Computed values of band gap on the k-point mesh and net spin moment per atom for crystals that contain chromium

Listed in the table are the band gap on the k-point mesh and net spin moment per atom of 9 crystals that contain chromium, computed with r2SCAN using the VASP code. Before these calculations, the structures had been relaxed with another method, PBE+U. A gap below 0.1 eV counts as zero.

\begin{tabular}{lrr}
\hline
crystal & gap on the k-point mesh (eV) & net moment per atom (μB) \\
\hline
Rb4Cr2O5 (Cm) & 1.26 & 0.00 \\
BaCr2Fe2O7 (R32) & 1.22 & 0.00 \\
MgCr2Si2O8 (P-3c1) & 0.96 & 0.46 \\
Cr2CoO5 (P2\_1) & 0.51 & 0.00 \\
MnCr4O7 (Cc) & 0.46 & 0.00 \\
Mn3CrP4O16 (Pm) & 0.00 & 0.62 \\
Mn5Cr5Ni2O16 (Cm) & 0.00 & 1.47 \\
Li2Cr3O7 (P2\_1/m) & 0.00 & 0.50 \\
SrCr4CdO8 (Immm) & 0.00 & 0.86 \\
\hline
\end{tabular}

The 3 crystals that contain manganese have a mean band gap on the k-point mesh of 0.15 eV, while the rest average 0.66 eV. The net spin moment per atom runs against the band gap on the k-point mesh here. In most pairs of crystals, the one with the larger band gap on the k-point mesh has the smaller net spin moment per atom. Look at MgCr2Si2O8 and MnCr4O7 to see that the rule is not strict: MgCr2Si2O8 has a larger band gap on the k-point mesh (0.96 eV against 0.46 eV), but a larger net spin moment per atom (0.46 μB against 0.00 μB).